Using SevenNet-l3i5 in SevenNet 0.13.0, we computed the formation energy, density and volume per atom of 8 crystals that contain ruthenium. The table summarizes these results. The mean atomic mass is not a computed result. It follows directly from the chemical formula.

| crystal | structure | formation energy (eV/atom) | density (g/cm³) | volume per atom (Å³) | mean atomic mass (u) |
|---|---|---|---|---|---|
| TiTaNb3Ru5 | Pm | -0.3453 | 10.6 | 15.9 | 101.3 |
| CoAg2Ru | Heusler | 0.7397 | 10.1 | 15.4 | 93.9 |
| CoRu | P3m1 | 0.1094 | 10.6 | 12.6 | 80.0 |
| Co2NiRu2 | R3m | 0.1257 | 10.1 | 12.4 | 75.7 |
| YRu3Si2 | P6/mmm | -0.6684 | 7.6 | 16.3 | 74.7 |
| BaSrRu2O6 | Imm2 | -1.7229 | 6.6 | 13.1 | 52.3 |
| MgRuP2 | R3m | -0.1532 | 3.8 | 20.6 | 46.8 |
| TiRuO4 | Cmmm | -1.9493 | 5.5 | 10.8 | 35.5 |

Crystals with a higher mean atomic mass tend to have a higher density. The trend is not strict. An exception appears for CoAg2Ru and CoRu. Their mean atomic masses are 93.9 u and 80.0 u, so the mean atomic mass of CoAg2Ru is higher. Their densities are 10.1 g/cm³ and 10.6 g/cm³, so the density of CoAg2Ru is lower. Although its atoms are heavier, CoAg2Ru is less dense than CoRu. Its atoms take up more room, at 15.4 Å³ against 12.6 Å³ per atom. Density equals mean atomic mass over volume per atom. The larger volume of CoAg2Ru fully accounts for its lower density. For the 3 crystals that contain cobalt, the density averages 10.3 g/cm³. For the others, it averages 6.8 g/cm³.